### Crystals of two elements: calculated formation energy and density of states near the Fermi level

The following data cover 12 crystals of two elements. For each crystal they give the formation energy and density of states near the Fermi level, calculated with PBE in VASP 6.6.1.

| crystal | structure | formation energy (eV/atom) | DOS within 0.2 eV of the Fermi level (states/eV per atom) |
|---|---|---|---|
| Ge3Pb | R3m | 0.184 | 0.164 |
| Cu2Hg | CdI2 type | 0.259 | 0.303 |
| NiSb2 | Pnnm | -0.201 | 0.431 |
| NbW2 | Cmmm | -0.050 | 0.452 |
| GaSn | CsCl type | 0.055 | 0.487 |
| W2Mo | CdI2 type | -0.003 | 0.506 |
| BaCu | P6_3/mmc | -0.069 | 0.647 |
| Ta3W4 | R3 | -0.062 | 0.647 |
| Fe2Co5 | C2/m | 0.021 | 0.902 |
| NbMn | Cmmm | 0.086 | 1.158 |
| CoRu | C2/m | 0.124 | 1.292 |
| Ni3Cu | R-3m | 0.015 | 1.403 |

Knowing the formation energy of a crystal in this table says little about its density of states near the Fermi level.